Maximum atomic spin moment, distance to the site's neighbours and substitution energy of point defects in crystals that contain lithium

For 7 point defects in crystals that contain lithium, the table gives the maximum atomic spin moment, distance to the site's neighbours and substitution energy as calculated with PBEsol in Quantum ESPRESSO.

| crystal | crystal structure | defect | max. spin moment of an atom (μB) | mean distance to neighbours (Å) | substitution energy (eV) |
|---|---|---|---|---|---|
| LiCl | rock salt | Pb-doped, cell of 32 atoms | 0.2 | 2.894 | 5.3 |
| LiNbO3 | R-3 | Pb-doped, cell of 40 atoms | 0.2 | 2.418 | 4.1 |
| LiF | wurtzite | S-doped, cell of 36 atoms | 0.5 | 2.336 | 6.5 |
| LiTaO3 | R3c | Pd-doped, cell of 40 atoms | 0.7 | 2.322 | 5.5 |
| Li2TaNbO6 | R3 | Co-doped, cell of 40 atoms | 1.9 | 2.114 | 3.9 |
| LiMnPO4 | I-4 | Co-doped, cell of 35 atoms | 3.9 | 1.963 | 1.7 |
| LiIO3 | P6_3 | W-doped, cell of 30 atoms | 0.1 | 1.806 | -3.9 |

On the whole, the substitution energy is higher where the distance to the site's neighbours is larger. The tendency does not hold for Pb-doped LiCl and S-doped LiF: Pb-doped LiCl has the larger distance to the site's neighbours, 2.894 Å against 2.336 Å, but a lower substitution energy, 5.3 eV against 6.5 eV. At the top of the range of substitution energy is S-doped LiF with 6.5 eV. At the bottom is W-doped LiIO3 with -3.9 eV. Each defect is neutral, and its energy is counted for atoms exchanged with the pure elements.